## Calculated minimum optical phonon frequency, Young's modulus, lattice parameter a and Debye temperature for crystals of the Cu3Au type

The table lists minimum optical phonon frequency, Young's modulus, lattice parameter a and Debye temperature for 11 crystals of the Cu3Au type. I calculated every value with SevenNet-0, running SevenNet 0.13.0.

```
crystal  min. optical phonon at Γ (cm⁻¹)  Young's modulus (GPa)   a (Å)  elastic Debye temperature (K)
Li3Cu                                189                     20  3.9310                          241.5
FeNi3                                193                    148  3.5347                          376.4
Fe3Pt                                 78                     83  3.7399                          229.1
FePt3                                 72                    157  3.8817                          242.2
ThPb3                                 44                     30  4.9266                          102.6
TiNi3                                166                    162  3.6069                          403.6
CrAu3                                 33                     11  4.1173                           65.5
VAg3                                 115                     83  4.1009                          237.5
NiPt3                                 82                    181  3.8763                          260.2
GaRu3                                -31                     51  3.8220                          176.9
ThRh3                                 85                    110  4.1398                          228.0
```

In terms of Young's modulus, the range runs from 11 GPa for CrAu3 up to 181 GPa for NiPt3. Crystals with a higher Debye temperature mostly have a higher Young's modulus as well, though not in every case.

Li3Cu and ThRh3 go the other way. The Debye temperature is 241.5 K for Li3Cu and 228.0 K for ThRh3, so higher for Li3Cu, but the Young's modulus of Li3Cu is lower, 20 GPa against 110 GPa. On average, the Young's modulus is 164 GPa for the 3 crystals that contain nickel and 68 GPa for the others. Li3Cu and FePt3 have nearly the same Debye temperature (241.5 K and 242.2 K), but clearly different values of the Young's modulus: 20 GPa against 157 GPa.

The table lists phonon frequencies, with imaginary ones written as negative numbers. A negative value therefore tells us the structure is unstable in this form.